### Computed formation energy, density and volume per atom across crystals of four elements

The table below lists formation energy, density and volume per atom for 16 crystals of four elements, all calculated with rev-vdW-DF2 in CP2K.

```
crystal       structure  formation energy (eV/atom)  density (g/cm³)  volume per atom (Å³)
Pb4Te2SeS            Pm                      -0.499            7.561                32.805
ScGaTeSe2           R3m                      -0.928            5.267                25.238
HfTaSnSe6          P3m1                      -0.788            7.055                24.897
VW3Se2S6           Imm2                      -0.909            7.108                18.549
Cs4Sn4BrCl11         Pm                      -1.648            3.708                33.059
SnPbTeSe         P4/mmm                      -0.453            6.850                32.269
TiMoTe3S           P3m1                      -0.633            6.133                25.210
Hf4Ta2NbC7         C2/m                      -1.005           12.605                11.789
WMo3Te5Se3           Pm                      -0.293            7.551                24.676
ZrHf2Ti3N6           Cm                      -1.992            8.690                10.762
MgSnTeSe          P-6m2                      -0.407            3.925                36.972
SrCaBrCl3           R3m                      -2.573            3.081                28.205
ZrHf2TiCl16          P1                      -1.986            3.358                26.290
Y2Pt2SbAs           R3m                      -1.139            9.163                23.095
MgSnTeSe         P4/mmm                      -0.615            5.176                28.039
WMo3Te6Se2           Cm                      -0.266            7.564                25.525
```

MgSnTeSe (P-6m2) has the largest volume per atom here (36.972 Å³), and ZrHf2Ti3N6 the smallest (10.762 Å³). By and large, the density is lower for crystals whose volume per atom is larger. Pb4Te2SeS goes against this: its volume per atom is larger than that of ScGaTeSe2 (32.805 Å³ against 25.238 Å³), yet its density is higher, 7.561 g/cm³ against 5.267 g/cm³. Density is mean atomic mass over volume per atom. For Pb4Te2SeS the mass is 149.4 u, for ScGaTeSe2 it is 80.0 u, and this gap is large enough that Pb4Te2SeS is the denser crystal despite its larger volume per atom. Averaged over the 4 crystals that contain hafnium, the volume per atom is 18.434 Å³, compared with 27.803 Å³ for the rest.